### The elastic constant C13, Young's modulus and density of crystals of space group P-6m2

This table covers 13 crystals of space group P-6m2. The elastic constant C13, Young's modulus and density shown for each were computed with rVV10, and the runs were done in the unnamed code.

```
crystal    C13 (GPa)  Young's modulus (GPa)  density (g/cm³)
GaTlSeS         14.1                  35.76             5.89
TiMoTe4         17.0                  49.02             6.59
WMo3Se8         14.1                  78.31             7.15
W3MoO8          14.4                 150.80             9.16
NbVS4           13.1                  60.53             3.94
VSbS4           16.6                  39.48             3.99
TiMo3Te8        16.8                  52.85             6.95
TaSbS4          14.7                  49.12             5.47
WMoTe4          14.2                  67.69             8.22
GaInSeS         12.9                  40.82             4.63
MoTeSe          14.5                  71.51             7.03
WMoTe2Se2       14.2                  73.91             8.04
TaWS4           11.2                  80.54             7.07
```

There is a tendency for the Young's modulus and the density to rise together, so a higher Young's modulus usually comes with a higher density. The trend does not hold for NbVS4 and GaTlSeS. With 60.53 GPa against 35.76 GPa, NbVS4 has the higher Young's modulus, and still its density, at 3.94 g/cm³, is lower than that of GaTlSeS, at 5.89 g/cm³.